Calculated band gaps of crystals that contain oxygen

Calculations with PBE0@PBE in GPAW have now been completed for 9 crystals that contain oxygen, and the table presents the resulting band gaps. The geometries were not relaxed in the present calculations. They had been relaxed earlier with r2SCAN. It should be stated that the mean atomic mass follows from the formula alone and is not a calculated quantity.

\begin{tabular}{lrrr}
\hline
crystal & structure & band gap (eV) & mean atomic mass (u) \\
\hline
SiO2 & P4\_12\_12 & 8.3 & 20.0 \\
Mg3CdO4 & P-4m2 & 3.9 & 31.2 \\
ZnO & zinc blende & 3.2 & 40.7 \\
ZnO & wurtzite & 3.3 & 40.7 \\
YAlO3 & R-3c & 7.7 & 32.8 \\
Ba3Nb2SnO9 & P6\_3/mmc & 3.6 & 57.4 \\
WO3 & P4/ncc & 3.4 & 58.0 \\
GeSnO4 & P-42\_1m & 3.6 & 42.6 \\
GeO2 & rutile & 4.3 & 34.9 \\
\hline
\end{tabular}

On the whole, mean atomic mass and band gap move in opposite directions across the table, although individual crystals depart from this. This does not hold for Ba3Nb2SnO9 and ZnO (zinc blende). The mean atomic mass is 57.4 u for Ba3Nb2SnO9 and 40.7 u for ZnO (zinc blende), while the band gap is 3.6 eV and 3.2 eV, so the band gap of Ba3Nb2SnO9 is larger. Among all entries, the band gap is largest for SiO2, with 8.3 eV, and smallest for ZnO (zinc blende), with 3.2 eV.